The volume per atom, density and basal-plane lattice thermal conductivity at 300 K of crystals of space group P-3m1

Here we have 7 crystals of space group P-3m1. For each one the table gives the volume per atom, density and basal-plane lattice thermal conductivity at 300 K. These are calculated values, from PET-MAD-S 1.6 runs in UPET 0.3.1.

| crystal | volume per atom (Å³) | density (g/cm³) | basal-plane lattice thermal conductivity at 300 K (W/(m K)) |
|---|---|---|---|
| CaZn2P2 | 19.0 | 4.06 | 7 |
| SrMg2Bi2 | 32.4 | 5.68 | 4 |
| Al2InN3 | 9.7 | 6.03 | 11 |
| Lu2InN3 | 12.9 | 10.85 | 20 |
| BaCa2Sb2 | 39.0 | 3.92 | 3 |
| La2SeO2 | 20.6 | 6.26 | 9 |
| Ba3SeS2 | 34.2 | 4.49 | 4 |

The basal-plane lattice thermal conductivity at 300 K and the density tend to rise together in this table. A crystal with a higher basal-plane lattice thermal conductivity at 300 K will most often have a higher density. A few may break the pattern. Here is a case that breaks the rule. CaZn2P2 has a basal-plane lattice thermal conductivity at 300 K of 7 W/(m K), SrMg2Bi2 one of 4 W/(m K). So the basal-plane lattice thermal conductivity at 300 K is higher for CaZn2P2. Its density is 4.06 g/cm³, though, and that is lower than 5.68 g/cm³ for SrMg2Bi2. In this set, Lu2InN3 has the highest density: 10.85 g/cm³. BaCa2Sb2 lies at the other end, with 3.92 g/cm³.